The table lists the band gap and effective electron mass of 8 crystals of space group R32, calculated with r2SCAN in GPAW. The crystal structures were relaxed beforehand with PBE, a different method from the one used for these values.

| crystal | band gap (eV) | electron mass (mₑ) |
|---|---|---|
| SrY2SnO6 | 1.77 | 0.47 |
| LuInO3 | 2.79 | 0.30 |
| AlInO3 | 2.96 | 0.28 |
| LuGaO3 | 3.32 | 0.32 |
| YAlO3 | 4.81 | 0.52 |
| LuYO3 | 4.84 | 0.45 |
| LuYAl2O6 | 5.93 | 1.20 |
| KBe2BO3F2 | 6.62 | 0.59 |

Of the crystals listed, KBe2BO3F2 has the largest band gap (6.62 eV) and SrY2SnO6 the smallest (1.77 eV). The table shows a tendency for the effective electron mass to rise with the band gap. Contrary to this tendency, the effective electron mass of AlInO3 (0.28 mₑ) is smaller than that of SrY2SnO6 (0.47 mₑ), even though the band gap of AlInO3 (2.96 eV) is larger than that of SrY2SnO6 (1.77 eV).